### Sheets that contain sulfur: density of states near the Fermi level, mean nearest-neighbour distance and work function

In this exercise we look at 6 sheets that contain sulfur. Their density of states near the Fermi level, mean nearest-neighbour distance and work function were calculated with optB88-vdW, using SIESTA, and are listed in the table.

| crystal | form | DOS within 0.2 eV of the Fermi level (states/eV per atom) | mean nearest-neighbour distance (Å) | work function (eV) |
|---|---|---|---|---|
| FeS | single layer | 0.54 | 2.188 | 4.90 |
| NiSBr | 2 layers | 0.66 | 2.330 | 5.50 |
| VS2 | single layer | 0.82 | 2.371 | 5.73 |
| CrCoS2Br2 | single layer | 0.24 | 2.372 | 5.91 |
| TaS2 | parallel, S over a hollow | 0.80 | 2.490 | 6.09 |
| ZrMoS4 | single layer | 0.63 | 2.478 | 6.24 |

For these crystals, the mean nearest-neighbour distance does not follow the density of states near the Fermi level in any clear way.